### Computed maximum zone-centre phonon frequency without LO shift, density, lattice parameter a and minimum optical phonon frequency, crystals of space group P-3m1 that contain chlorine

The table gives maximum zone-centre phonon frequency without LO shift, density, lattice parameter a and minimum optical phonon frequency for 6 crystals of space group P-3m1 that contain chlorine, calculated with rVV10 in the unnamed code.

```
crystal   max. phonon at Γ, no LO shift (cm⁻¹)  density (g/cm³)  a (Å)  min. optical phonon at Γ (cm⁻¹)
Co2CCl2                                  466.0              4.8  3.150                           −109.9
Ga2CCl2                                  460.9              4.4  3.330                             55.9
Ti2CCl2                                  582.9              3.8  3.247                            138.9
YCl                                      275.7              3.7  3.685                             36.5
CdGe2Cl6                                 254.0              3.4  3.921                             21.3
Sc2CCl2                                  577.6              3.1  3.451                            122.8
```

Crystals with a larger lattice parameter a mostly have a lower density. Ga2CCl2 goes against this. Its lattice parameter a is larger than that of Ti2CCl2 (3.330 Å against 3.247 Å), yet its density is higher (4.4 g/cm³ against 3.8 g/cm³). Of the crystals listed, CdGe2Cl6 has the largest lattice parameter a (3.921 Å). The smallest belongs to Co2CCl2 (3.150 Å). Imaginary frequencies are given as negative numbers in the table. One such value is enough to show the structure is unstable in this form.